Using GPAW 26.7.0, I obtained the density and volume per atom of 18 crystals of space group P4/mmm at the PBE level. These calculated values are listed in the table. The mean atomic mass follows from the formula and does not depend on the calculations.

```
crystal     mean atomic mass (u)  density (g/cm³)  volume per atom (Å³)
TiZn2SiO6                   30.3              5.0                10.107
Mn2AlAgO6                   34.1              5.5                10.372
Ca2ZnCdO4                   40.2              5.1                13.051
CaSc2HfO6                   40.4              5.3                12.583
ScZrN2                      41.0              5.8                11.710
Al4CuPd                     46.3              4.5                17.094
ZrNbC2                      52.0              7.2                12.032
Ti2AlAg                     57.6              5.8                16.634
ZrTi2PbS6                   58.7              4.8                20.273
TiZnGa2                     63.2              6.8                15.354
La2AlFeSe6                  83.4              5.9                23.586
Rb2SnPbBr6                  97.6              3.9                41.768
Ga2Pt                      111.5             10.5                17.643
Sn4Te3Se                   117.1              6.2                31.543
TaMo3                      117.2             11.9                16.309
TaRu                       141.0             14.6                15.984
HgPt5P                     172.4             17.5                16.316
TaIr                       186.6             19.2                16.105
```

I find the highest density for TaIr (19.2 g/cm³) and the lowest density for Rb2SnPbBr6 (3.9 g/cm³). Crystals with a higher mean atomic mass tend to have a higher density as well, although the trend is not strict. This does not hold for Rb2SnPbBr6 and ScZrN2. Although Rb2SnPbBr6 has the higher mean atomic mass (97.6 u against 41.0 u), its density (3.9 g/cm³) is lower than that of ScZrN2 (5.8 g/cm³). The volume per atom of Rb2SnPbBr6 is 41.768 Å³, against 11.710 Å³ for ScZrN2. This difference is why Rb2SnPbBr6 is the less dense crystal, even though its atoms are the heavier ones. A further exception is found for Al4CuPd and Mn2AlAgO6: Al4CuPd has the higher mean atomic mass (46.3 u against 34.1 u), yet its density of 4.5 g/cm³ is lower than the 5.5 g/cm³ of Mn2AlAgO6. The lower density of Al4CuPd compared with Mn2AlAgO6, despite its heavier atoms, follows from its volume per atom: 17.094 Å³ for Al4CuPd against 10.372 Å³ for Mn2AlAgO6. The mean density is 15.2 g/cm³ among the 3 crystals that contain tantalum and 6.7 g/cm³ among those that do not. Calculations of this kind do not show whether all of these crystals can be made, and some of them exist only on paper.